# Table of density of states near the Fermi level and surface energy for films that contain zirconium

This table contains 10 films that contain zirconium with their density of states near the Fermi level and surface energy, calculated with PBE in the unnamed plane-wave code.

```
crystal          crystal structure    film  DOS within 0.2 eV of the Fermi level (states/eV per atom)  surface energy (J/m²)
SrZrGa2Ag2(100)               Imm2   4.3 Å                                                       0.97                  0.836
LiZrTa(10-10)             P6_3/mmc   4.1 Å                                                       1.23                  1.287
ZrTi2O(100)                   Cmmm   9.3 Å                                                       0.97                  1.757
ZrTaN2(11-20)                P-6m2   9.2 Å                                                       0.52                  2.293
ZrTiSi2(010)                Pmn2_1   6.8 Å                                                       0.58                  2.371
ZrTiN2(11-20)                 R-3m   6.3 Å                                                       0.51                  2.508
Zr3RuW2Si3(010)               Amm2   6.1 Å                                                       0.88                  2.567
ZrHf3CN3(11-20)                R3m   6.5 Å                                                       0.51                  2.894
ZrHfCN(11-20)                  R3m   8.2 Å                                                       0.27                  3.013
Zr3Ta2C5(100)                 R-3m  11.2 Å                                                       0.47                  4.015
```

Density of states near the Fermi level and surface energy tend to move in opposite directions across the table. The tendency does not hold for Zr3RuW2Si3(010) compared with ZrTaN2(11-20). Although Zr3RuW2Si3(010) has the higher density of states near the Fermi level (0.88 states/eV per atom, against 0.52 states/eV per atom for ZrTaN2(11-20)), its surface energy of 2.567 J/m² is higher than the 2.293 J/m² of ZrTaN2(11-20). For the 3 entries that contain carbon, the mean surface energy is 3.307 J/m². It is 1.946 J/m² for all other entries.